Films with (001) faces: ionisation energy and band gap

The ionisation energy and band gap shown for these 11 films with (001) faces come from PBE calculations run in CP2K 2026.2. Structural relaxation preceded these calculations and used PBEsol.

| crystal | crystal structure | film | ionisation energy (eV) | band gap (eV) |
|---|---|---|---|---|
| Al2SiO5(001) | Cmcm | 9.1 Å | 8.03 | 5.09 |
| SiO2(001) | rutile | 5.4 Å | 8.01 | 4.26 |
| GaCl2(001) | Pnna | 4.7 Å | 6.85 | 4.13 |
| MgHf2O5(001) | Cmcm | 5.2 Å | 5.50 | 3.37 |
| MgTa2O6(001) | P4_2/mnm | 13.8 Å | 7.51 | 2.74 |
| MoPbO4(001) | I4_1/a | 9.0 Å | 6.94 | 2.44 |
| YNbO4(001) | P2_1 | 5.3 Å | 3.56 | 2.42 |
| TiO2(001) | I4_1/amd | 11.9 Å | 6.18 | 1.37 |
| ZrS2(001) | P2_1/c | 6.2 Å | 6.53 | 1.23 |
| AlGaCu2O4(001) | Pnnm | 7.3 Å | 4.61 | 0.86 |
| LiScTe4(001) | P2_1/c | 13.9 Å | 4.83 | 0.54 |

The band gap and the ionisation energy mostly rise together across the table. GaCl2(001) has a larger band gap than MgTa2O6(001) (4.13 eV against 2.74 eV). Its ionisation energy, at 6.85 eV, is nevertheless lower than the 7.51 eV of MgTa2O6(001). The band gap hardly separates MoPbO4(001) from YNbO4(001) (2.44 eV against 2.42 eV), while the ionisation energy does (6.94 eV against 3.56 eV).